## Results: minimum direct gap, effective hole mass and mean nearest-neighbour distance of crystals that contain tellurium

The table below lists the minimum direct gap, effective hole mass and mean nearest-neighbour distance of 10 crystals that contain tellurium, as calculated with PBE+D3(BJ) in VASP. The mean atomic mass listed for each crystal is fixed by its formula rather than computed.

| crystal | structure | minimum direct gap (eV) | hole mass (mₑ) | mean nearest-neighbour distance (Å) | mean atomic mass (u) |
|---|---|---|---|---|---|
| CuTeBr | Fddd | 0.946 | 1.3 | 2.5051 | 90.35 |
| W2Mo2Te3S5 | Cm | 1.243 | 1.2 | 2.4778 | 91.89 |
| Mo2TeSe3 | Pmm2 | 0.845 | 1.1 | 2.5592 | 92.74 |
| Mo3Te2S4 | Cm | 1.078 | 0.9 | 2.4668 | 74.59 |
| Hg3TeS2 | C2 | 0.657 | 0.8 | 2.4720 | 132.25 |
| ScPTe2S2 | C2 | 0.347 | 0.8 | 2.2773 | 65.88 |
| Sc2Sb2Te3Se3 | Cm | 0.856 | 0.7 | 2.7776 | 95.31 |
| Al8Te2Se5S | Pm | 0.993 | 0.4 | 2.4595 | 56.12 |
| In6Te3Se2S | Cm | 0.759 | 0.3 | 2.7320 | 105.14 |
| Ga6Te2Se3S | Cm | 0.643 | 0.2 | 2.4668 | 78.54 |

The mean nearest-neighbour distances range from 2.2773 Å for ScPTe2S2 to 2.7776 Å for Sc2Sb2Te3Se3. When the crystals are compared in pairs, the one with the higher mean atomic mass usually also has the larger mean nearest-neighbour distance. Compare Hg3TeS2 and Mo2TeSe3: the mean atomic mass is higher for Hg3TeS2 (132.25 u against 92.74 u), whereas the mean nearest-neighbour distance of Hg3TeS2 is smaller (2.4720 Å against 2.5592 Å). This does not follow the tendency.

It cannot be concluded from these calculations that all of the crystals can be prepared, and some of them exist only on paper.